Here are the calculated density, formation energy and mean nearest-neighbour distance for 10 crystals that contain molybdenum, obtained with PW91 in SIESTA 5.4.2. The mean atomic masses are taken from the formulas and were not calculated.

| crystal | density (g/cm³) | formation energy (eV/atom) | mean atomic mass (u) | mean nearest-neighbour distance (Å) |
|---|---|---|---|---|
| TiMoN2 (P-6) | 6.7 | -1.261 | 43 | 2.03 |
| Zn12WMo (R-3m) | 7.8 | 0.051 | 76 | 2.71 |
| AlMo3 (Immm) | 8.4 | -0.095 | 79 | 2.67 |
| Hf4Mo2CN5 (P-3m1) | 12.0 | -1.176 | 82 | 2.21 |
| PdMoGe (P4/nmm) | 9.3 | -0.080 | 92 | 2.62 |
| AgMo (Pmma) | 10.2 | 0.492 | 102 | 2.69 |
| WMo (CsCl type) | 14.5 | -0.014 | 140 | 2.75 |
| PtWMo2 (P4/mmm) | 15.1 | -0.068 | 143 | 2.80 |
| W3Mo (P-1) | 16.7 | -0.004 | 162 | 2.75 |
| W3Mo (Cmmm) | 16.7 | 0.002 | 162 | 2.75 |

In most cases, the crystal with the higher density also has the higher mean atomic mass. Not every pair follows the tendency. Hf4Mo2CN5 has a higher density than PdMoGe (12.0 g/cm³ against 9.3 g/cm³), yet its mean atomic mass of 82 u is lower than the 92 u of PdMoGe. The heavier atoms of PdMoGe are outweighed by the room they take up: 16.326 Å³ per atom, against 11.407 Å³ for Hf4Mo2CN5. Because density is mean atomic mass divided by volume per atom, PdMoGe ends up the less dense crystal. Split the table by whether the crystals contain tungsten: the 5 that do average 14.2 g/cm³ in density, the others 9.3 g/cm³.